### Computed density and volume per atom for crystals of the CsCl type that contain oxygen

For 16 crystals of the CsCl type that contain oxygen, we calculated the density and volume per atom with PBE, using the unnamed plane-wave code. The results are collected in the table below. We include the mean atomic mass for reference. It is obtained from the formula, not computed.

| crystal | density (g/cm³) | mean atomic mass (u) | volume per atom (Å³) |
|---|---|---|---|
| PbO | 11.2 | 111.6 | 16.6 |
| SrO | 5.6 | 51.8 | 15.4 |
| CaO | 3.7 | 28.0 | 12.6 |
| WO | 13.2 | 99.9 | 12.6 |
| SeO | 6.3 | 47.5 | 12.5 |
| IrO | 15.6 | 104.1 | 11.1 |
| OsO | 15.8 | 103.1 | 10.9 |
| AlO | 3.4 | 21.5 | 10.6 |
| RhO | 9.4 | 59.5 | 10.5 |
| ZnO | 7.0 | 40.7 | 9.7 |
| MgO | 3.6 | 20.2 | 9.4 |
| FeO | 6.4 | 35.9 | 9.3 |
| CuO | 7.2 | 39.8 | 9.2 |
| NiO | 7.0 | 37.3 | 8.9 |
| CO | 3.0 | 14.0 | 7.8 |
| LiO | 2.5 | 11.5 | 7.7 |

OsO has the highest density in the table, at 15.8 g/cm³, and LiO has the lowest density, at 2.5 g/cm³. The density and the mean atomic mass largely go together in this set: a higher density usually comes with a higher mean atomic mass. Compare NiO and SrO. NiO has the higher density, 7.0 g/cm³ against 5.6 g/cm³, yet the mean atomic mass of NiO, at 37.3 u, is lower than the 51.8 u of SrO. SrO has heavier atoms than NiO, yet it is less dense. The reason is the volume per atom, which is 15.4 Å³ for SrO and 8.9 Å³ for NiO. OsO and PbO form a further exception. At 15.8 g/cm³, OsO has a higher density than PbO, which reaches 11.2 g/cm³. Its mean atomic mass, however, is lower than that of PbO, with 103.1 u against 111.6 u. Although the atoms of PbO are heavier, it is the less dense of the two because they take up more room, at 16.6 Å³ per atom against 10.9 Å³ for OsO. The density grows steadily along MgO 3.6 g/cm³, CaO 3.7 g/cm³, SrO 5.6 g/cm³, as one element is replaced by the next one down its group.

PBE usually gives volumes slightly larger than measured, and so densities that are slightly too low.